### Table of gap between filled and empty levels, outward shift of the neighbours and maximum shift of a host atom for point defects in crystals that contain selenium

Below are gap between filled and empty levels, outward shift of the neighbours and maximum shift of a host atom for 6 point defects in crystals that contain selenium. Every value comes from PBEsol+D3 calculations done in SIESTA.

| crystal | crystal structure | defect | gap between filled and empty levels (eV) | mean outward shift of neighbours (Å) | max. shift of a host atom (Å) |
|---|---|---|---|---|---|
| Bi4Se3 | R-3m | Se vacancy (6-fold site), cell of 27 atoms | 0.00 | -0.11 | 0.13 |
| Zn5Se4S | R3m | Zn vacancy (site 5 of 5), cell of 29 atoms | 0.00 | -0.25 | 0.29 |
| Se | P3_221 | Se vacancy, cell of 26 atoms | 0.00 | -0.28 | 0.30 |
| GaSe | – | Se vacancy, sheet, cell of 35 atoms | 0.95 | -0.32 | 0.38 |
| Cd3SeS2 | P3m1 | S vacancy (site 1 of 4), cell of 35 atoms | 0.88 | -0.43 | 0.83 |
| GeSnSe4 | I-4 | Ge vacancy, +0.8% biaxial strain in the (001) plane, cell of 29 atoms | 0.75 | -0.63 | 0.90 |

As a rule, though with exceptions, the gap between filled and empty levels is larger in crystals whose maximum shift of a host atom is larger. Compared with the Se vacancy in GaSe, the Ge vacancy in GeSnSe4 has a larger maximum shift of a host atom, 0.90 Å against 0.38 Å, and nevertheless a smaller gap between filled and empty levels, 0.75 eV against 0.95 eV.